Volume per atom and formation energy for a set of crystals that contain niobium

Calculations with r2SCAN in the unnamed code supply the volume per atom and formation energy of 17 crystals that contain niobium, and these values make up the table below. The mean atomic mass is given for reference. It is determined by the formula rather than by the calculations.

```
crystal             mean atomic mass (u)  volume per atom (Å³)  formation energy (eV/atom)
TaNbTeSe7 (P1)                     95.43                23.811                      -0.543
TaNbN2 (Pmm2)                      75.47                10.819                      -1.338
Nb2As3P (Cm)                       73.59                17.739                      -0.640
Ta2NbVC4 (P4/mmm)                  69.22                10.710                      -0.653
Nb2CuSi2 (Immm)                    61.11                14.503                      -0.554
TaNb7N8 (P-6m2)                    58.96                10.649                      -1.306
Nb3S4 (P6_3/m)                     58.14                19.519                      -1.327
NbWO4 (P-42_1m)                    56.79                11.490                      -2.407
Ba3SrNb2O9 (P-3m1)                 55.29                15.670                      -3.179
NbMo3C2N2 (P3m1)                   54.10                10.431                      -0.448
Nb3Mo3C2N4 (P-3m1)                 53.88                10.702                      -0.486
NbC (WC type)                      52.46                11.597                      -0.255
Nb2VN3 (P-6m2)                     46.46                10.127                      -1.281
NbVS4 (Pmma)                       45.35                27.376                      -0.809
NbInO4 (P-4m2)                     45.29                11.229                      -2.381
RbK2Nb3O9 (P3m1)                   39.09                13.234                      -2.751
SrCa3Nb2O9 (P-3m1)                 35.84                15.029                      -3.038
```

Among these crystals, NbVS4 has the largest volume per atom and Nb2VN3 the smallest. No consistent connection between the volume per atom and the formation energy can be discerned in these data.

Calculations of this kind leave open whether every one of these crystals can be made, and some of them exist only on paper.